## Calculated isotopically pure lattice thermal conductivity at 300 K, mean nearest-neighbour distance and density of crystals of three elements

For 17 crystals of three elements, the table gives isotopically pure lattice thermal conductivity at 300 K, mean nearest-neighbour distance and density. The values come from PET-OMAD-S calculations that I run in UPET. I include the mean atomic mass for comparison, but it comes straight from the formula, not from the calculations.

| crystal | structure | mean atomic mass (u) | lattice thermal conductivity at 300 K, single isotopes (W/(m K)) | mean nearest-neighbour distance (Å) | density (g/cm³) |
|---|---|---|---|---|---|
| KBiTe2 | R-3m | 125.82 | 1.4 | 3.23 | 5.78 |
| SrMg2Bi2 | P-3m1 | 110.84 | 3.6 | 3.02 | 5.88 |
| Cd3HgSe4 | P3m1 | 106.71 | 1.8 | 2.64 | 6.26 |
| MgCd2Te3 | P3m1 | 105.32 | 5.0 | 2.80 | 5.15 |
| AlIn2Sb3 | P3m1 | 103.65 | 9.7 | 2.74 | 5.27 |
| AlGa2Sb3 | I-4m2 | 88.62 | 28.5 | 2.65 | 5.12 |
| Ga2In5N7 | R3m | 57.97 | 44.5 | 2.07 | 6.71 |
| CsLiS | P4/nmm | 57.30 | 1.9 | 2.83 | 3.81 |
| Ga4AsP3 | P3m1 | 55.84 | 38.0 | 2.37 | 4.47 |
| NaLiTe | P4/nmm | 52.51 | 2.1 | 2.90 | 3.57 |
| Ga3In2N5 | R3m | 50.88 | 52.6 | 1.99 | 6.50 |
| RbScO2 | R-3m | 40.61 | 7.4 | 2.32 | 4.69 |
| CaCdF4 | P4/mmm | 38.08 | 3.6 | 2.34 | 4.80 |
| LiZnP | half-Heusler | 34.43 | 9.5 | 2.46 | 3.76 |
| Sc3AlN4 | R-3m | 27.23 | 19.2 | 2.17 | 4.34 |
| ScAlN2 | Pmmn | 24.99 | 13.9 | 2.07 | 4.24 |
| Mg2SiO4 | spinel | 20.10 | 31.1 | 1.79 | 3.53 |

Of all the crystals here, Ga3In2N5 comes out with the highest isotopically pure lattice thermal conductivity at 300 K (52.6 W/(m K)), while KBiTe2 has the lowest (1.4 W/(m K)). On the whole, the mean nearest-neighbour distance falls as the isotopically pure lattice thermal conductivity at 300 K rises: where the isotopically pure lattice thermal conductivity at 300 K is higher, the mean nearest-neighbour distance tends to be smaller. Against this tendency, AlGa2Sb3 has a higher isotopically pure lattice thermal conductivity at 300 K than RbScO2 (28.5 W/(m K) against 7.4 W/(m K)) and yet a larger mean nearest-neighbour distance (2.65 Å against 2.32 Å). The mean isotopically pure lattice thermal conductivity at 300 K is 40.9 W/(m K) among the crystals that contain gallium (there are 4) and 8.5 W/(m K) among the others.